## Calculated density of states near the Fermi level and formation energy of crystals of space group Cmmm that contain silver

For 13 crystals of space group Cmmm that contain silver, I calculated the density of states near the Fermi level and formation energy with PBEsol as implemented in GPAW. The results are collected in the following table. Unlike the other columns, the mean atomic mass was not calculated but obtained from the formula.

\begin{tabular}{lrrr}
\hline
crystal & mean atomic mass (u) & DOS within 0.2 eV of the Fermi level (states/eV per atom) & formation energy (eV/atom) \\
\hline
InAg3 & 110 & 0.27 & 0.0623 \\
Ti2AlCo4Ag & 58 & 0.45 & -0.3228 \\
FeAg & 82 & 0.82 & 0.4373 \\
Al4CuAg & 47 & 0.30 & 0.0777 \\
Cu3Ag & 75 & 0.30 & 0.0906 \\
AgW & 146 & 0.67 & 0.6331 \\
LiTa2AgS6 & 67 & 0.21 & -0.7011 \\
Cu5AgPt2 & 102 & 0.38 & -0.0736 \\
Al3Ag5 & 78 & 0.22 & -0.0929 \\
AgIr & 150 & 1.03 & 0.4180 \\
CoAg3 & 96 & 0.79 & 0.2984 \\
AgRh & 105 & 1.33 & 0.3057 \\
Fe2CoAg & 70 & 0.58 & 0.2538 \\
\hline
\end{tabular}

As a rule, though with some exceptions, I find a higher density of states near the Fermi level for crystals whose formation energy is higher. The tendency does not hold for InAg3 and Ti2AlCo4Ag. The formation energy of InAg3 is higher (0.0623 eV/atom, against −0.3228 eV/atom for Ti2AlCo4Ag). Its density of states near the Fermi level is lower (0.27 states/eV per atom, against 0.45 states/eV per atom).